For 7 crystals of space group R32 that contain selenium, the lattice parameter a and density were calculated with PBE in Quantum ESPRESSO and collected in the table below. Unlike the other columns, the mean atomic mass was derived from the formula rather than calculated.

\begin{tabular}{lrrr}
\hline
crystal & a (Å) & density (g/cm³) & mean atomic mass (u) \\
\hline
Ni3Se2 & 6.04 & 7.250 & 66.80 \\
Fe6TeSe5 & 6.40 & 6.670 & 71.46 \\
AlInSe3 & 6.75 & 5.280 & 75.74 \\
CsLiNb2Se6 & 7.08 & 5.229 & 79.95 \\
AlGaSe3 & 6.53 & 5.101 & 66.72 \\
RbLiNb2Se6 & 7.04 & 5.003 & 75.20 \\
NaLiNb2Se6 & 6.93 & 4.829 & 68.96 \\
\hline
\end{tabular}

The table showed a tendency for crystals of larger lattice parameter a to have a higher mean atomic mass. Not every crystal followed this tendency. AlGaSe3, with a lattice parameter a of 6.53 Å, had a larger lattice parameter a than Ni3Se2 (6.04 Å), yet its mean atomic mass of 66.72 u was lower than the 66.80 u of Ni3Se2. CsLiNb2Se6 showed the largest lattice parameter a in the table (7.08 Å), while the smallest lattice parameter a, 6.04 Å, was found for Ni3Se2.

These calculations gave no evidence on whether all the crystals can be made, and some are known only on paper.